Computed Fermi velocities of crystals of two elements

In this experiment 10 crystals of two elements were calculated with WC in Elk, and their Fermi velocities are set out below. Geometries were taken from a prior relaxation with r2SCAN. Only the mean atomic mass is not a computed value. It is given by the formula of each crystal.

```
crystal	mean atomic mass (u)	mean Fermi velocity (×10⁵ m/s)
GeC (rock salt)	42.3	7.005
Cu2O (antifluorite)	47.7	1.102
ScNi (CsCl type)	51.8	6.108
CsK (CsCl type)	86.0	4.441
NiSn (NiAs type)	88.7	6.840
CdSe (rock salt)	95.7	4.080
TaRh (P4/mmm)	141.9	6.110
HfW (R-3m)	181.2	4.636
Pt3W (I4/mmm)	192.3	4.204
Pt3Re (I4/mmm)	192.9	5.141
```

Between Fermi velocity and mean atomic mass the table reveals no consistent trend. The Fermi velocity hardly separates ScNi (6.108 ×10⁵ m/s) from TaRh (6.110 ×10⁵ m/s), yet the mean atomic mass does, at 51.8 u and 141.9 u.